### Crystals that contain indium: formation energy and mean nearest-neighbour distance

This table covers 14 crystals that contain indium. Its columns hold the formation energy and mean nearest-neighbour distance, which we obtain from PBE+D3(BJ) calculations in VASP 6.6.1. Unlike the other columns, the mean atomic mass is not a calculated result but follows from the formula.

```json
[
  {"crystal": "LiInBi4Sb4Te14 (P2/m)", "mean atomic mass (u)": 135, "formation energy (eV/atom)": -0.2353, "mean nearest-neighbour distance (Å)": 3.00},
  {"crystal": "LiInBiSb7Te14 (Pm)", "mean atomic mass (u)": 124, "formation energy (eV/atom)": -0.2069, "mean nearest-neighbour distance (Å)": 2.98},
  {"crystal": "InSb3Te4Se2 (R3m)", "mean atomic mass (u)": 115, "formation energy (eV/atom)": -0.2103, "mean nearest-neighbour distance (Å)": 2.93},
  {"crystal": "In2SbBr (P-6m2)", "mean atomic mass (u)": 108, "formation energy (eV/atom)": -0.1359, "mean nearest-neighbour distance (Å)": 2.93},
  {"crystal": "InTlAs2 (P-4m2)", "mean atomic mass (u)": 117, "formation energy (eV/atom)": 0.0143, "mean nearest-neighbour distance (Å)": 2.67},
  {"crystal": "LiInBr4 (Cmmm)", "mean atomic mass (u)": 74, "formation energy (eV/atom)": -1.2539, "mean nearest-neighbour distance (Å)": 2.67},
  {"crystal": "In3Se2S (Cm)", "mean atomic mass (u)": 89, "formation energy (eV/atom)": -0.5114, "mean nearest-neighbour distance (Å)": 2.60},
  {"crystal": "In2Se3 (P3m1)", "mean atomic mass (u)": 93, "formation energy (eV/atom)": -0.2095, "mean nearest-neighbour distance (Å)": 2.59},
  {"crystal": "In2Se3 (Imm2)", "mean atomic mass (u)": 93, "formation energy (eV/atom)": -0.4828, "mean nearest-neighbour distance (Å)": 2.58},
  {"crystal": "GaIn2As2P (I-4m2)", "mean atomic mass (u)": 80, "formation energy (eV/atom)": -0.2067, "mean nearest-neighbour distance (Å)": 2.52},
  {"crystal": "AlIn7P8 (P-6m2)", "mean atomic mass (u)": 67, "formation energy (eV/atom)": 0.2817, "mean nearest-neighbour distance (Å)": 2.40},
  {"crystal": "GaInSbN (R3m)", "mean atomic mass (u)": 80, "formation energy (eV/atom)": 0.1207, "mean nearest-neighbour distance (Å)": 2.19},
  {"crystal": "InB7P4N4 (Pmm2)", "mean atomic mass (u)": 23, "formation energy (eV/atom)": -0.2844, "mean nearest-neighbour distance (Å)": 1.61},
  {"crystal": "InB7N8 (P-6m2)", "mean atomic mass (u)": 19, "formation energy (eV/atom)": 0.1285, "mean nearest-neighbour distance (Å)": 1.59}
]
```

Crystals with a larger mean nearest-neighbour distance mostly have a higher mean atomic mass as well. LiInBr4 and In2Se3 (Imm2) break the tendency. The mean nearest-neighbour distance is larger for LiInBr4 (2.67 Å, against 2.58 Å), while the mean atomic mass is lower for LiInBr4 (74 u, against 93 u). The mean nearest-neighbour distance is largest for LiInBi4Sb4Te14 and smallest for InB7N8: 3.00 Å against 1.59 Å.